The table gives mean nearest-neighbour distance, density and minimum optical phonon frequency of 12 crystals that contain silicon. These are calculated values, obtained with SevenNet-0+D3(BJ) in SevenNet 0.13.0.

<table>
<tr><th>crystal</th><th>mean nearest-neighbour distance (Å)</th><th>density (g/cm³)</th><th>min. optical phonon at Γ (cm⁻¹)</th></tr>
<tr><td>Zr2HfSiO8 (Pmm2)</td><td>2.002</td><td>6.7</td><td>−264</td></tr>
<tr><td>TiSiO4 (R-3m)</td><td>1.697</td><td>1.9</td><td>−181</td></tr>
<tr><td>HfSi2GeO8 (I-4m2)</td><td>1.699</td><td>5.9</td><td>−111</td></tr>
<tr><td>TiSiO4 (P-6m2)</td><td>1.670</td><td>1.9</td><td>−57</td></tr>
<tr><td>Na3AlSiSe (Ima2)</td><td>2.730</td><td>2.3</td><td>66</td></tr>
<tr><td>Hf5SiN8 (F-43m)</td><td>1.989</td><td>10.0</td><td>68</td></tr>
<tr><td>Ca2Si (Pnma)</td><td>3.002</td><td>2.3</td><td>79</td></tr>
<tr><td>Zr2SiSnO8 (Imm2)</td><td>1.923</td><td>5.5</td><td>81</td></tr>
<tr><td>Ru4SiGe3 (R3)</td><td>2.433</td><td>9.9</td><td>85</td></tr>
<tr><td>Zr2SiSnO8 (Cmm2)</td><td>1.932</td><td>5.5</td><td>86</td></tr>
<tr><td>Zn2SiSnO6 (R3)</td><td>1.885</td><td>6.0</td><td>116</td></tr>
<tr><td>TiSiN2O (Cc)</td><td>1.712</td><td>2.8</td><td>136</td></tr>
</table>

Knowing the density of a crystal in this table does not help predict its minimum optical phonon frequency. TiSiN2O has the highest minimum optical phonon frequency in the table, at 136 cm⁻¹. Zr2HfSiO8 has the lowest, at −264 cm⁻¹.

Negative frequencies in the table are imaginary frequencies. They show that the structure is not stable in this form.